Crystals of space group P6_3/mmc: computed densities of states near the Fermi level

For 14 crystals of space group P6_3/mmc, densities of states near the Fermi level were calculated with LDA in GPAW. The table sums up what came out. All structures used here come from an earlier relaxation with r2SCAN. Mean atomic mass is listed for reference only. It comes from the formula, not from the calculations.

```
crystal  DOS within 0.2 eV of the Fermi level (states/eV per atom)  mean atomic mass (u)
Co2Sn                                                         1.78                 78.86
V3Pb                                                          1.41                 90.01
Co2Ge                                                         1.09                 63.50
TiAlAu                                                        0.95                 90.61
Co2Si                                                         0.91                 48.65
ScAuSn                                                        0.83                120.21
Ni2Sn                                                         0.61                 78.70
V2GaC                                                         0.57                 45.90
NiCu3                                                         0.47                 62.33
In3Cu                                                         0.40                102.00
Zr2AlC                                                        0.35                 55.36
Zr2InC                                                        0.30                 77.32
LiAuSn                                                        0.27                107.54
BaNiS3                                                        0.26                 58.44
```

Of all the crystals listed, Co2Sn has the highest density of states near the Fermi level (1.78 states/eV per atom) and BaNiS3 the lowest (0.26 states/eV per atom). Knowing the mean atomic mass of a crystal here tells you little about its density of states near the Fermi level. For density of states near the Fermi level, the mean is 1.26 states/eV per atom across the 3 crystals that contain cobalt and 0.58 states/eV per atom across the others. Although Co2Sn and Zr2InC nearly match in mean atomic mass, at 78.86 u and 77.32 u, they are well apart in density of states near the Fermi level, at 1.78 states/eV per atom and 0.30 states/eV per atom.